**Calculated ionisation energy and minimum direct gap of sheets that contain hafnium**

The ionisation energy and minimum direct gap of 8 sheets that contain hafnium are listed in the table below. All values were calculated at the optB88-vdW level with SIESTA.

```
crystal            form  ionisation energy (eV)  minimum direct gap (eV)
ZrHfP2ICl  single layer                     5.8                      1.2
HfSe2      single layer                     5.9                      1.5
Zr2HfSe6   single layer                     6.0                      1.2
ZrHfSe2S2  single layer                     6.1                      0.8
HfBrN          2 layers                     6.2                      2.1
HfSn2Se6   single layer                     6.4                      0.5
ZrHfS4         2 layers                     6.4                      1.1
HfS2       single layer                     6.6                      2.0
```

The ionisation energy ranges from 5.8 eV for ZrHfP2ICl to 6.6 eV for HfS2. Within this set, the ionisation energy and the minimum direct gap appear to be unrelated. For the 3 crystals that contain sulfur, the ionisation energy averages 6.4 eV, against 6.1 eV for all other entries.